# Selenium-doped crystals that contain oxygen: change in volume per atom and maximum gap near the Fermi level

Below are 10 selenium-doped crystals that contain oxygen. For each one the change in volume per atom and maximum gap near the Fermi level were calculated with HSE06, using the unnamed plane-wave code.

| crystal | crystal structure | defect | change in volume (%) | max. gap near the Fermi level (eV) |
|---|---|---|---|---|
| LiNbO3 | R3c | Se-doped, cell of 40 atoms | 0.166 | 2.13 |
| Ta2O5 | Cmmm | Se-doped, cell of 42 atoms | 0.329 | 2.48 |
| CaTa4O11 | P6_322 | Se-doped, cell of 32 atoms | 2.481 | 3.12 |
| Ga2O3 | C2/m | Se-doped, cell of 40 atoms | 3.911 | 3.30 |
| NbAlO4 | C2/m | Se-doped, cell of 48 atoms | 3.120 | 3.64 |
| SrAl4O7 | C2/c | Se-doped, cell of 24 atoms | 5.125 | 4.63 |
| Sr2Hf3O8 | C2/m | Se-doped, cell of 26 atoms | 3.835 | 4.77 |
| Y2O3 | P-3m1 | Se-doped, cell of 45 atoms | 3.651 | 4.93 |
| Ba3SiO5 | I4/mcm | Se-doped, cell of 36 atoms | 6.113 | 4.99 |
| SiO2 | C2/c | Se-doped, cell of 24 atoms | 5.561 | 5.24 |

The change in volume per atom ranges from 0.166 % for Se-doped LiNbO3 to 6.113 % for Se-doped Ba3SiO5. Crystals with a larger maximum gap near the Fermi level mostly have a larger change in volume per atom as well. Se-doped Y2O3 has a larger maximum gap near the Fermi level than Se-doped Ga2O3 (4.93 eV against 3.30 eV). Yet its change in volume per atom is smaller: 3.651 % against 3.911 %.